This table holds 7 crystals of space group I4/mmm. For each one it gives the basal-plane phonon-limited resistivity at 300 K, Fermi velocity and electron–phonon coupling constant, as calculated with PBEsol in the unnamed plane-wave code.

```
crystal  basal-plane phonon-limited resistivity at 300 K (μΩ cm)  mean Fermi velocity (×10⁵ m/s)  electron–phonon coupling λ
Cu3Sn                                                          5                            9.82                        0.26
AlCu3                                                          4                            9.49                        0.28
Cu3Si                                                          5                            8.89                        0.24
Cu3Ge                                                          6                            8.47                        0.28
Nb2W                                                           8                            5.45                        0.63
Pt3W                                                          15                            4.22                        0.36
AuPt3                                                         11                            3.19                        0.41
```

The Fermi velocity is highest for Cu3Sn (9.82 ×10⁵ m/s) and lowest for AuPt3 (3.19 ×10⁵ m/s). In most cases, a crystal with a higher Fermi velocity has a lower basal-plane phonon-limited resistivity at 300 K. This is a tendency, not a law. Among the departures from this tendency is Cu3Sn. Its Fermi velocity of 9.82 ×10⁵ m/s exceeds the 9.49 ×10⁵ m/s of AlCu3, whereas its basal-plane phonon-limited resistivity at 300 K (5 μΩ cm) is higher than the 4 μΩ cm found for AlCu3. Going down a group changes one element in Cu3Si 8.89 ×10⁵ m/s, Cu3Ge 8.47 ×10⁵ m/s, Cu3Sn 9.82 ×10⁵ m/s. The Fermi velocity does not simply rise or fall.